### Crystals of space group Pm-3m: transverse speed of sound, Poisson's ratio, longitudinal speed of sound and mean nearest-neighbour distance

The table lists the transverse speed of sound, Poisson's ratio, longitudinal speed of sound and mean nearest-neighbour distance of 12 crystals of space group Pm-3m, all calculated with LDA in GPAW.

| crystal | transverse speed of sound (km/s) | Poisson's ratio | longitudinal speed of sound (km/s) | mean nearest-neighbour distance (Å) |
|---|---|---|---|---|
| LaB6 | 5.4 | 0.198 | 8.8 | 1.835 |
| Ti3InN4 | 4.9 | 0.259 | 8.7 | 2.151 |
| Mg3ZnO4 | 5.1 | 0.230 | 8.6 | 2.087 |
| Mg3CdO4 | 4.3 | 0.261 | 7.6 | 2.170 |
| Ca3PN | 4.6 | 0.181 | 7.4 | 2.501 |
| CaZn3O4 | 3.7 | 0.293 | 6.9 | 2.175 |
| LaSc3P4 | 3.7 | 0.244 | 6.4 | 2.712 |
| TiIn3N4 | 3.4 | 0.300 | 6.4 | 2.263 |
| Mg3PbS4 | 3.2 | 0.248 | 5.6 | 2.687 |
| Sc4SbAs3 | 3.2 | 0.256 | 5.5 | 2.731 |
| Sc4Sb3As | 2.8 | 0.273 | 4.9 | 2.826 |
| Ta3InC | 1.2 | 0.455 | 4.2 | 2.312 |

Of the crystals in the table, Sc4Sb3As had the largest mean nearest-neighbour distance, at 2.826 Å, and LaB6 the smallest, at 1.835 Å. In most cases, a higher longitudinal speed of sound went with a smaller mean nearest-neighbour distance. One counterexample was LaSc3P4, whose longitudinal speed of sound of 6.4 km/s was higher than that of Ta3InC, at 4.2 km/s. Its mean nearest-neighbour distance, 2.712 Å, was nevertheless larger than the 2.312 Å found for Ta3InC.